## Crystals that contain caesium and their density of states near the Fermi level, formation energy and mean nearest-neighbour distance

In this section I turn to 6 crystals that contain caesium. Their density of states near the Fermi level, formation energy and mean nearest-neighbour distance, as listed below, come from calculations with PBE that I carried out in the unnamed plane-wave code.

\begin{tabular}{lrrrr}
\hline
crystal & structure & DOS within 0.2 eV of the Fermi level (states/eV per atom) & formation energy (eV/atom) & mean nearest-neighbour distance (Å) \\
\hline
Cs2ZnMoF6 & Fm-3m & 0.77 & -2.2916 & 2.382 \\
Cs2CdMoF6 & Fm-3m & 0.77 & -2.3158 & 2.401 \\
CsYZn8 & C2/m & 0.41 & -0.0571 & 2.763 \\
CsYAg8 & C2/m & 0.37 & 0.0327 & 2.925 \\
CsYCd8 & C2/m & 0.48 & -0.0830 & 3.028 \\
CsYMg8 & C2/m & 0.79 & 0.1462 & 3.173 \\
\hline
\end{tabular}

No crystal in the table exceeds CsYMg8 in density of states near the Fermi level (0.79 states/eV per atom), and none falls below CsYAg8 (0.37 states/eV per atom). Between formation energy and density of states near the Fermi level the table shows no evident connection.